Calculated degrees of spin polarisation near the Fermi level of crystals that contain silver

I've put the degrees of spin polarisation near the Fermi level of 6 crystals that contain silver into the table below. The figures come from WC calculations run in SIESTA. The crystal structures themselves come from an earlier relaxation with PBEsol. Just to be clear, the mean atomic masses are not computed results but are simply derived from the formulae.

| crystal | structure | degree of spin polarisation (%) | mean atomic mass (u) |
|---|---|---|---|
| MnAg2Sn | Heusler | 32.86 | 97.3 |
| Co3Ag | Imm2 | 61.76 | 71.2 |
| Co3Ag | P-6m2 | 66.12 | 71.2 |
| CoAg | WC type | 73.45 | 83.4 |
| Co2AgPd | P2/m | 74.33 | 83.0 |
| Co2Ag | P4/mmm | 81.39 | 75.2 |

I can't see any clear relation between degree of spin polarisation near the Fermi level and mean atomic mass in this table. The degree of spin polarisation near the Fermi level is highest for Co2Ag, at 81.39 %, and lowest for MnAg2Sn, at 32.86 %.